### Calculated bulk modulus and Young's modulus across crystals of three elements

Calculations with GFN1-xTB in tblite 0.8.0 supply the bulk modulus and Young's modulus of 19 crystals of three elements, which the following table sets side by side. One column, the mean atomic mass, stands apart: the formula determines it, not the calculations.

| crystal | structure | bulk modulus (GPa) | mean atomic mass (u) | Young's modulus (GPa) |
|---|---|---|---|---|
| AlGa4As5 | Cm | 55.83 | 68 | 73.94 |
| VSi5C6 | P-4m2 | 174.13 | 22 | 246.75 |
| GaAlP2 | Pmn2_1 | 68.92 | 40 | 92.72 |
| Si9Ge2Sn | Fmm2 | 76.15 | 43 | 79.44 |
| In4AsP3 | Amm2 | 63.66 | 78 | 59.39 |
| AlIn4P5 | R3m | 67.51 | 64 | 70.08 |
| Ru3PbO8 | C2/m | 129.84 | 53 | 152.24 |
| Si5Ge3Sn2 | R3m | 71.89 | 60 | 81.48 |
| V4CN3 | Pmmm | 180.26 | 32 | 216.22 |
| B5P4N | R3m | 184.84 | 19 | 314.54 |
| B4BiP3 | Amm2 | 139.18 | 43 | 250.31 |
| AlGa2P3 | P3m1 | 69.22 | 43 | 95.59 |
| In8As3P5 | Pm | 62.26 | 81 | 57.21 |
| Si7GeSn2 | Imm2 | 77.81 | 51 | 88.96 |
| Al5Ga2As7 | C2 | 63.81 | 57 | 74.31 |
| Al3As2P | Imm2 | 68.38 | 44 | 82.44 |
| Al4As3P | Pc | 68.27 | 45 | 79.96 |
| VW3S8 | Pmm2 | 55.60 | 72 | 74.49 |
| Al6AsP5 | P31m | 69.26 | 33 | 92.14 |

Where the Young's modulus is higher, the bulk modulus tends to be higher too. With a Young's modulus of 92.72 GPa, GaAlP2 outranks Si9Ge2Sn at 79.44 GPa. Its bulk modulus, however, comes out lower: 68.92 GPa for GaAlP2 against 76.15 GPa for Si9Ge2Sn. Compare AlGa2P3 with Si7GeSn2 and the rule fails again. The Young's modulus is higher for AlGa2P3, 95.59 GPa rather than 88.96 GPa. The bulk modulus, however, is lower for AlGa2P3: 69.22 GPa, where Si7GeSn2 has 77.81 GPa. The bulk modulus ranges from 55.60 GPa for VW3S8 up to 184.84 GPa for B5P4N.